This entry lists 7 sheets that contain tellurium together with their interlayer binding energy and mean nearest-neighbour distance, which I obtained from PET-OMat-S+D3(BJ) calculations in UPET 0.3.1.

```
crystal,form,binding energy of the two layers (J/m²),mean nearest-neighbour distance (Å)
WTeS,"parallel, S over Te",0.41,2.52
ZnSnTe2,"parallel, Te over a hollow",0.37,2.71
MnBi2Te4,"parallel, Te over Bi",0.37,2.97
Bi2TeSe2,"turned 180°, Se over Bi",0.33,2.94
InTe,"turned 180°, Te over In",0.31,2.82
GaTe,"turned 180°, Te over a hollow",0.30,2.56
GaInTeS,"turned 180°, S over Te",0.19,2.60
```

In this set the mean nearest-neighbour distance does not follow the interlayer binding energy in any clear way.